You'll find 7 films that contain niobium listed below together with their mean nearest-neighbour distance and surface energy, each calculated with MACE-MPA-0 using MACE.

```
crystal,crystal structure,film,mean nearest-neighbour distance (Å),surface energy (J/m²)
NbWGe4(110),C2/m,12.4 Å,2.70,1.44
NbAs2(100),C2/m,8.1 Å,2.64,1.40
NbZn2Fe(110),P4/mmm,7.7 Å,2.58,1.52
NbReSi(10-10),P-62m,6.0 Å,2.52,2.63
NbAl2Ni(100),I-4m2,7.6 Å,2.49,1.67
HfNbC2(11-20),R-3m,6.4 Å,2.13,2.84
Ta2NbN3(010),Imm2,13.5 Å,2.03,2.20
```

The table suggests that the mean nearest-neighbour distance tends to be smaller in crystals whose surface energy is higher, at least as a rule. The trend breaks down for NbWGe4(110) and NbAs2(100). Although NbWGe4(110) has the higher surface energy of the two (1.44 J/m² and 1.40 J/m²), its mean nearest-neighbour distance is larger than that of NbAs2(100) (2.70 Å and 2.64 Å). NbWGe4(110) has the largest mean nearest-neighbour distance in the table, at 2.70 Å, and Ta2NbN3(010) the smallest, at 2.03 Å.